The table lists the elastic constant C44 and minimum optical phonon frequency of 10 crystals that contain vanadium, calculated with PET-OMat-S in UPET 0.3.1.

```
crystal             C44 (GPa)  min. optical phonon at Γ (cm⁻¹)
VPO4 (I-4)               5.32                           106.40
NbVN2 (P3m1)            29.46                           124.78
Hf2V (P-3m1)            37.17                            38.87
HfV2SiO8 (I-4)          37.98                           125.66
Ti2Nb2VN5 (I4mm)        40.87                            53.05
Sc2V2CoCu (P4/mmm)      60.07                            90.26
TaNb2VN4 (R3m)         111.99                            84.28
HfVN2 (P-6)            125.51                           126.19
Nb5VN6 (P-6m2)         135.71                            76.80
V5MoN6 (P-6m2)         205.38                           105.42
```

Within this table, the elastic constant C44 cannot be read from the minimum optical phonon frequency. With a minimum optical phonon frequency of 106.40 cm⁻¹, VPO4 is close to V5MoN6 at 105.42 cm⁻¹. The elastic constant C44 of VPO4, 5.32 GPa, differs clearly from the 205.38 GPa of V5MoN6.

These results do not establish that every crystal listed can be synthesised. Some of the crystals are known only from calculations.